I calculated the Fermi velocity, volume per atom and density of 7 crystals that contain antimony with TPSS, running VASP, and set out the values in the table below.

```
crystal             mean Fermi velocity (×10⁵ m/s)  volume per atom (Å³)  density (g/cm³)
BiSb (NiAs type)                               6.6                32.541              8.4
NiSb (zinc blende)                             7.0                22.662              6.6
In2SbN (P-4m2)                                 5.3                24.366              6.2
InBSb2 (R3m)                                   4.5                26.427              5.8
CaZrSb2 (R-3m)                                 6.0                28.140              5.5
B2SbN (R3m)                                    4.6                12.160              5.4
AlSb (rock salt)                               8.8                23.475              5.3
```

I have looked for a pattern linking Fermi velocity and volume per atom in these data and found none that is clear. The highest Fermi velocity in the table belongs to AlSb and the lowest to InBSb2.